### Calculated minimum direct gap and ionisation energy for films that contain oxygen

For 6 films that contain oxygen, we calculated the minimum direct gap and ionisation energy with PBE0 in the unnamed code, and the results are gathered in the table below. We take the crystal structures as relaxed earlier with PBEsol.

```
crystal          crystal structure    film  minimum direct gap (eV)  ionisation energy (eV)
KLaTi2O6(100)                I-42m  10.9 Å                      4.7                    7.56
LaAlO3(11-20)                 R-3c   8.0 Å                      6.1                    7.56
MgGaInO4(11-20)                R3m   6.7 Å                      4.1                    7.44
TiO2(100)                     Pbcn   9.1 Å                      4.8                    9.35
Ti2GeSnO8(010)                Immm   9.8 Å                      3.4                    9.01
Al2Ga2SiO8(001)               C2/m   7.5 Å                      4.0                    8.09
```

LaAlO3(11-20) has the largest minimum direct gap of the table, 6.1 eV. At the other end is Ti2GeSnO8(010), with 3.4 eV. For this set of crystals, the minimum direct gap and the ionisation energy vary without any clear link between them.